**Calculated band gap and ionisation energy of films with (110) faces**

Below are calculated band gap and ionisation energy for 11 films with (110) faces. The values come from r2SCAN+rVV10 calculations run in the unnamed code.

| crystal | crystal structure | film | band gap (eV) | ionisation energy (eV) |
|---|---|---|---|---|
| PbS(110) | rock salt | 14.6 Å | 0.27 | 4.39 |
| PbSe(110) | rock salt | 8.8 Å | 1.34 | 4.77 |
| HgZnTe2(110) | I-42d | 6.7 Å | 1.54 | 5.28 |
| Cu4SeO(110) | P-43m | 6.6 Å | 0.72 | 5.29 |
| AlWO4(110) | C2/m | 14.5 Å | 1.08 | 5.62 |
| Cs2PtH2Br4(110) | – | 8 Å, H at the surface | 2.80 | 5.70 |
| AlN(110) | zinc blende | 13.9 Å | 3.18 | 5.82 |
| Cs2PtI2Br4(110) | – | 8 Å, I at the surface | 1.04 | 5.86 |
| Cs3AlF6(110) | Fm-3m | 13.0 Å | 5.86 | 6.85 |
| HfO2(110) | P4_2/mnm | 10.4 Å | 3.24 | 7.21 |
| TiO2(110) | rutile | 9.7 Å | 1.76 | 7.72 |

- Where the band gap is larger, the ionisation energy is usually higher too.
- Compare HgZnTe2(110) and Cs2PtI2Br4(110): band gap 1.54 eV and 1.04 eV, ionisation energy 5.28 eV and 5.86 eV. Despite the larger band gap, HgZnTe2(110) has the lower ionisation energy.
- PbSe(110) and Cu4SeO(110) also depart from the trend. The band gap of PbSe(110) is larger, 1.34 eV compared with 0.72 eV, but its ionisation energy of 4.77 eV is lower than the 5.29 eV of Cu4SeO(110).
- AlN(110) and HfO2(110) are close in band gap, at 3.18 eV and 3.24 eV, yet their ionisation energy differs markedly, 5.82 eV for AlN(110) and 7.21 eV for HfO2(110).